## Density, formation energy and mean nearest-neighbour distance of crystals of space group Pmm2

So what's in the table: 9 crystals of space group Pmm2, with density, formation energy and mean nearest-neighbour distance for each, worked out using PBEsol in GPAW.

| crystal | density (g/cm³) | formation energy (eV/atom) | mean nearest-neighbour distance (Å) |
|---|---|---|---|
| PdPtTeS | 8.68 | -0.27 | 2.409 |
| Al2In2BiSbAs2 | 5.47 | -0.12 | 2.595 |
| BaTi2PbO6 | 7.04 | -2.77 | 2.043 |
| TaVCN | 10.76 | -0.74 | 2.126 |
| InBSbAs | 5.98 | 0.29 | 2.274 |
| ZrHf2TaO8 | 9.72 | -3.23 | 2.069 |
| CoNiAsP | 7.28 | -0.41 | 2.318 |
| In2CuAu4Sn | 12.86 | -0.10 | 2.759 |
| Ba2VFeO6 | 6.38 | -2.40 | 2.042 |

Roughly speaking, crystals with a higher formation energy tend to have a larger mean nearest-neighbour distance too. It doesn't hold for InBSbAs compared with PdPtTeS. Its formation energy is higher (0.29 eV/atom against -0.27 eV/atom), yet its mean nearest-neighbour distance, at 2.274 Å, is smaller than that of PdPtTeS, at 2.409 Å. The range of mean nearest-neighbour distance runs from 2.042 Å for Ba2VFeO6 up to 2.759 Å for In2CuAu4Sn.